**Computed defect formation energy, outward shift of the neighbours and maximum atomic spin moment for a set of cobalt vacancies**

Calculated values of the defect formation energy, outward shift of the neighbours and maximum atomic spin moment are presented for 13 cobalt vacancies. The calculations were carried out with VASP 6.6.1 at the PBEsol level.

```
crystal     crystal structure                                                defect  defect formation energy (eV)  mean outward shift of neighbours (Å)  max. spin moment of an atom (μB)
CoNi2O3                 P-3m1                          Co vacancy, cell of 23 atoms                          −1.0                                   0.1                               2.2
ScInCo6N2              P4/mmm            Co vacancy (site 2 of 3), cell of 39 atoms                           0.3                                   0.0                               1.0
Cr2CoNiSb2                R3m                          Co vacancy, cell of 23 atoms                           0.8                                  −0.1                               3.0
Al2Co               CdI2 type                          Co vacancy, cell of 26 atoms                           1.1                                  −0.1                               0.5
HfCoNiSi2               I-4m2                          Co vacancy, cell of 24 atoms                           1.2                                  −0.2                               0.0
CoCu                     R-3m                          Co vacancy, cell of 31 atoms                           1.4                                   0.0                               1.6
FeCo6Pt                P4/mmm  Co vacancy (next to 8 Co and 4 Pt), cell of 31 atoms                           1.5                                   0.0                               2.5
GaFe2Co3               P4/mmm  Co vacancy (next to 6 Co and 8 Fe), cell of 23 atoms                           1.8                                   0.0                               2.7
HfCo2             cubic Laves                          Co vacancy, cell of 23 atoms                           2.0                                   0.0                               0.4
Fe5Co3                  Im-3m                          Co vacancy, cell of 31 atoms                           2.0                                  −0.1                               2.7
Co                        fcc                          Co vacancy, cell of 26 atoms                           2.0                                   0.0                               1.7
Co2Ir               CdI2 type                          Co vacancy, cell of 26 atoms                           2.2                                   0.0                               1.7
Na2AlCoO4                C2/m                          Co vacancy, cell of 31 atoms                           3.9                                   0.2                               0.8
```

The maximum atomic spin moment is largest for the Co vacancy in Cr2CoNiSb2, at 3.0 μB, and smallest for the Co vacancy in HfCoNiSi2, at 0.0 μB. The defect formation energy and the maximum atomic spin moment do not appear to be related in any systematic way here.